### Crystals that contain barium: density, band gap and effective electron mass

The table lists the density, band gap and effective electron mass of 6 crystals that contain barium, calculated with LDA in SIESTA 5.4.2. The formula alone fixes the mean atomic mass, so it is not a result of the calculations.

```
crystal,density (g/cm³),mean atomic mass (u),band gap (eV),electron mass (mₑ)
BaTe (rock salt),5.424,132,1.771,0.287
Ba2TiSnO6 (Amm2),6.749,54,2.065,0.384
Ba3SO2 (I4/mmm),5.383,79,1.687,0.410
BaHf2PbO6 (Pmm2),9.567,80,3.491,0.907
BaCaHf2O6 (Pmm2),7.691,63,3.496,0.587
BaO (NiAs type),6.522,77,2.337,0.490
```

Where the band gap is larger, the density tends to be higher as well. An exception: BaCaHf2O6 has a larger band gap than BaHf2PbO6 (3.496 eV against 3.491 eV), and still its density of 7.691 g/cm³ is lower than that of BaHf2PbO6, 9.567 g/cm³. At 3.496 eV, the band gap of BaCaHf2O6 is the largest. At 1.687 eV, that of Ba3SO2 is the smallest.

LDA usually gives volumes slightly smaller than measured, and so densities slightly too high.